### Crystals of three elements: calculated density of states near the Fermi level, mean nearest-neighbour distance and formation energy

We calculated the density of states near the Fermi level, mean nearest-neighbour distance and formation energy of 11 crystals of three elements at the PBEsol level with VASP 6.6.1. The values are listed in the table below.

| crystal | DOS within 0.2 eV of the Fermi level (states/eV per atom) | mean nearest-neighbour distance (Å) | formation energy (eV/atom) |
|---|---|---|---|
| Ti3InGe (Pm-3m) | 1.0 | 2.525 | 0.1323 |
| CoCu3Pt3 (Imm2) | 1.2 | 2.500 | 0.0453 |
| TaWAs4 (Cmmm) | 0.5 | 2.751 | -0.0592 |
| Co3SiSn3 (Cm) | 0.6 | 2.395 | -0.1840 |
| V2CrFe (P4/mmm) | 0.6 | 2.464 | -0.1893 |
| RuSnS4 (Cmmm) | 0.6 | 2.370 | -0.2035 |
| In4Au3Sn2 (P-3m1) | 0.3 | 2.845 | -0.2247 |
| NiAuSn2 (P-3m1) | 0.4 | 2.624 | -0.2855 |
| Zr4AlPb (P-6m2) | 0.8 | 2.876 | -0.3161 |
| TaNb2P3 (Cm) | 0.2 | 2.515 | -1.0757 |
| Hf2V2N3 (R3m) | 0.4 | 2.100 | -1.3812 |

The formation energy ranges from -1.3812 eV/atom for Hf2V2N3 to 0.1323 eV/atom for Ti3InGe. There is a broad tendency for the density of states near the Fermi level to increase with the formation energy: entries with a higher formation energy mostly show a higher density of states near the Fermi level. The trend does not hold for TaWAs4 and Zr4AlPb. The formation energy is higher for TaWAs4 (-0.0592 eV/atom) than for Zr4AlPb (-0.3161 eV/atom), but the density of states near the Fermi level of TaWAs4, 0.5 states/eV per atom, is lower than the 0.8 states/eV per atom of Zr4AlPb.